Crystals that contain selenium: density and mean nearest-neighbour distance

Here you will find 9 crystals that contain selenium with their density and mean nearest-neighbour distance, each value calculated using PBEsol+D3(BJ) as implemented in SIESTA.

```
crystal	structure	density (g/cm³)	mean nearest-neighbour distance (Å)
Sb2TeSe2	R3m	6.5	2.9019
HgPbTeSe	P6_3mc	7.7	2.7929
SnSe2	CdI2 type	6.3	2.7313
Li2Se	antifluorite	3.1	2.5388
Cd4Te3Se	Cm	5.9	2.7115
Mg3BeHg3Se7	R3m	5.7	2.5088
Bi2Sb2Te5Se	P1	7.4	2.9811
GaSe	P6_3/mmc	5.2	2.4491
Cd2HgSeS2	Cm	6.3	2.5082
```

At 7.7 g/cm³, HgPbTeSe tops the table in density, while Li2Se sits at the bottom with 3.1 g/cm³. As a rough rule in this set, the larger the mean nearest-neighbour distance, the higher the density, with some pairs breaking the pattern. A case that breaks the pattern is Li2Se. Its mean nearest-neighbour distance of 2.5388 Å is larger than the 2.5082 Å of Cd2HgSeS2, and yet its density, at 3.1 g/cm³, is lower than the 6.3 g/cm³ of Cd2HgSeS2. Averaged over the 4 crystals that contain tellurium, the density is 6.9 g/cm³, compared with 5.3 g/cm³ for the rest.